Computed outward shift of the neighbours and maximum shift of a host atom of point defects in crystals that contain arsenic

The data cover 11 point defects in crystals that contain arsenic. Their outward shift of the neighbours and maximum shift of a host atom were computed in VASP 6.6.1 at the PBEsol level.

| crystal | crystal structure | defect | mean outward shift of neighbours (Å) | max. shift of a host atom (Å) |
|---|---|---|---|---|
| Ga3SbAsP | P3m1 | P vacancy, cell of 23 atoms | −0.48 | 1.826 |
| Al6SbAs5 | P31m | As vacancy (site 2 of 2), cell of 35 atoms | −0.28 | 0.385 |
| Al2InSb2As | P3m1 | Sb vacancy (next to 4 Al), cell of 23 atoms | −0.28 | 0.891 |
| Al6As5P | P3m1 | As vacancy (site 4 of 5), cell of 47 atoms | −0.25 | 0.537 |
| GaIn4As5 | R3m | Ga-on-In antisite (site 1 of 4), cell of 30 atoms | −0.14 | 0.154 |
| Al3GaAs2P2 | Cm | P-on-As antisite (next to 2 Al and 2 Ga), cell of 32 atoms | −0.07 | 0.070 |
| FeAs2 | Pnnm | Fe vacancy, cell of 23 atoms | −0.04 | 0.105 |
| BaSrAl2As2 | Pm | Sr vacancy, cell of 23 atoms | −0.01 | 0.204 |
| NiIrAs | P4/nmm | Ir-on-Ni antisite, cell of 24 atoms | 0.06 | 0.074 |
| Al2GaAs3 | P3m1 | As-on-Al antisite (site 2 of 2), cell of 24 atoms | 0.12 | 0.121 |
| GaInAs2 | R3m | In-on-Ga antisite, cell of 28 atoms | 0.14 | 0.137 |

The maximum shift of a host atom ranges from 0.070 Å for the P-on-As antisite in Al3GaAs2P2 to 1.826 Å for the P vacancy in Ga3SbAsP. Crystals with a larger maximum shift of a host atom mostly have a smaller outward shift of the neighbours. This is a tendency, and exceptions occur. The In-on-Ga antisite in GaInAs2 and the P-on-As antisite in Al3GaAs2P2 go against this tendency. The In-on-Ga antisite in GaInAs2 has the larger maximum shift of a host atom of the two (0.137 Å against 0.070 Å). Yet its outward shift of the neighbours is larger (0.14 Å against −0.07 Å).